The following table reports calculated volume per atom and density for 8 crystals of space group Pm-3n that contain gallium. The calculations were made with PET-OMat-S, and UPET was used throughout. The mean atomic mass given in the table is determined by the composition alone and does not derive from the calculations.

| crystal | mean atomic mass (u) | volume per atom (Å³) | density (g/cm³) |
|---|---|---|---|
| Ta3Ga | 153.14 | 17.56 | 14.48 |
| GaMo3 | 89.39 | 15.24 | 9.74 |
| Ga3Au | 101.53 | 18.76 | 8.99 |
| Mn3Ga | 58.63 | 11.62 | 8.38 |
| Nb3Ga | 87.11 | 17.50 | 8.27 |
| Cr3Ga | 56.43 | 12.08 | 7.75 |
| V3Ga | 55.64 | 13.71 | 6.74 |
| VGa3 | 65.03 | 16.14 | 6.69 |

At the upper end of the range in volume per atom stands Ga3Au, with 18.76 Å³. At the lower end stands Mn3Ga, with 11.62 Å³. In general, a higher mean atomic mass is accompanied by a larger volume per atom, though the relation is not strict.

Compare Mn3Ga and V3Ga: the mean atomic mass is higher for Mn3Ga (58.63 u against 55.64 u), whereas the volume per atom of Mn3Ga is smaller (11.62 Å³ against 13.71 Å³). This does not follow the tendency. The volume per atom increases at every step of the series V3Ga 13.71 Å³, Nb3Ga 17.50 Å³, Ta3Ga 17.56 Å³, in which a single element is replaced by the next one down its group.